# Results for crystals that contain gold: formation energy, density and volume per atom

Each of the 11 crystals that contain gold in the table was calculated with WC in SIESTA, and the table gives the resulting formation energy, density and volume per atom.

| crystal | structure | formation energy (eV/atom) | density (g/cm³) | volume per atom (Å³) |
|---|---|---|---|---|
| Mg3Au | P-6m2 | -0.20 | 5.49 | 20.422 |
| Ni3Au | Cu3Au type | 0.14 | 12.78 | 12.120 |
| CuAuSn8 | C222 | -0.06 | 8.18 | 24.581 |
| Cu2AgAuPd2Sn2 | Pm | -0.17 | 11.29 | 16.222 |
| Ag2AuAsS4 | P-42m | 0.04 | 5.70 | 22.414 |
| La2AuO4 | I4/mmm | -2.65 | 8.46 | 15.115 |
| ZnAu | CsCl type | -0.25 | 14.09 | 15.464 |
| Au2ClO3 | R-3m | 0.10 | 8.23 | 16.061 |
| In4CuAu | P4/mmm | -0.07 | 8.90 | 22.373 |
| Rb2AuSbI6 | P4/mmm | -1.05 | 5.11 | 40.616 |
| Ti3Au | Pm-3n | -0.40 | 8.76 | 16.138 |

In density, the table spans from Rb2AuSbI6, at 5.11 g/cm³, up to ZnAu, at 14.09 g/cm³. Crystals with a higher density tend to have a smaller volume per atom, though not in every case.

The comparison of Cu2AgAuPd2Sn2 with La2AuO4 runs against the tendency: the density of Cu2AgAuPd2Sn2 is higher (11.29 g/cm³ against 8.46 g/cm³), whereas its volume per atom is larger (16.222 Å³ against 15.115 Å³). It may seem surprising that Cu2AgAuPd2Sn2 is denser than La2AuO4 while having more volume per atom. The explanation is the mass of its atoms: on average they weigh 110.27 u, against 76.97 u for La2AuO4, which more than makes up for the extra volume.